# Summary: volume per atom and net spin moment per atom of crystals of three elements

Using VASP with PBE, I calculated the volume per atom and net spin moment per atom of 13 crystals of three elements, and these are the values.

| crystal | structure | volume per atom (Å³) | net moment per atom (μB) |
|---|---|---|---|
| K6NiBi5 | Pmmn | 41.35 | 0.000 |
| Ce3GaBr3 | Pm-3m | 31.26 | 0.477 |
| Eu2TeS | P4/mmm | 30.12 | 3.492 |
| Hf5MnSn3 | P6_3/mcm | 20.75 | 0.015 |
| Zr9Cr4Ni | P6_3/mmc | 18.79 | 0.038 |
| Zr3TaCr2 | Fd-3m | 18.48 | 0.000 |
| Y2NiSi3 | P6/mmm | 18.47 | 0.000 |
| Mn8Pd4B | Fd-3m | 15.73 | 2.429 |
| LuMn4Al8 | I4/mmm | 14.86 | 0.000 |
| VMn4Al8 | I4/mmm | 14.35 | 0.557 |
| Ga6Ni6Sb | Immm | 14.01 | 0.000 |
| LiIrF6 | R-3 | 13.71 | 0.250 |
| La2VCo16 | R3m | 13.17 | 1.054 |

There is no clear pattern connecting the volume per atom with the net spin moment per atom in these data.